**Crystals of space group P-31c that contain oxygen: volume per atom and maximum atomic spin moment**

For 16 crystals of space group P-31c that contain oxygen, the volume per atom and maximum atomic spin moment were calculated with PBE+U using VASP. The results are collected in the following table. The mean atomic mass is not a product of the calculations. It is fixed by the chemical formula.

```
crystal	volume per atom (Å³)	max. spin moment of an atom (μB)	mean atomic mass (u)
Na2V2B2O7	13.50	1.9	21.7
Li2Mn2Al2O7	13.59	3.9	22.3
Na2Fe2C2O7	13.52	3.7	22.6
Na2Co2B2O7	12.85	3.0	22.9
K2Co2B2O7	15.04	3.0	25.4
Na5MnSbO6	14.46	4.6	29.8
Mn2Ag2B2O7	13.33	4.2	35.3
YCrTeO6	12.69	2.9	40.5
LaCrSeO6	12.92	2.9	40.7
LaMnSbO6	13.59	3.1	45.7
LaCrTeO6	13.81	2.9	46.1
YCoWO6	12.13	0.0	47.5
Tl2Co2B2O7	13.74	2.6	50.8
MgVAg5O6	13.14	0.0	54.7
LaVBiO6	14.72	0.3	55.0
VTl5HgO6	17.99	0.0	105.3
```

The volume per atom and the mean atomic mass do not appear to be related in any clear way here. The largest volume per atom in the table belongs to VTl5HgO6, at 17.99 Å³. The smallest belongs to YCoWO6, at 12.13 Å³. The mean volume per atom is 14.84 Å³ among the 4 crystals that contain vanadium and 13.47 Å³ among those that do not.